The calculations used RPBE as implemented in VASP 6.6.1. They were carried out for 6 crystals that contain sulfur. The table gives the resulting minimum direct gap and effective hole mass.

```
crystal	structure	minimum direct gap (eV)	hole mass (mₑ)
NaYS2	R-3m	3.23	0.61
KYS2	R-3m	3.20	0.62
RbYS2	R-3m	3.11	0.63
YTlS2	R-3m	2.66	0.39
Sc2SO2	I4/mmm	2.29	0.66
Al2SeS	Pmn2_1	1.86	0.78
```

- In most pairs of crystals, the one with the larger minimum direct gap has the smaller effective hole mass.
- Compare KYS2 with YTlS2. KYS2 has the larger minimum direct gap of the two, 3.20 eV against 2.66 eV. Its effective hole mass is still larger, 0.62 mₑ against 0.39 mₑ. This pair is an exception.
- The largest minimum direct gap in the table belongs to NaYS2, with 3.23 eV. The smallest belongs to Al2SeS, with 1.86 eV.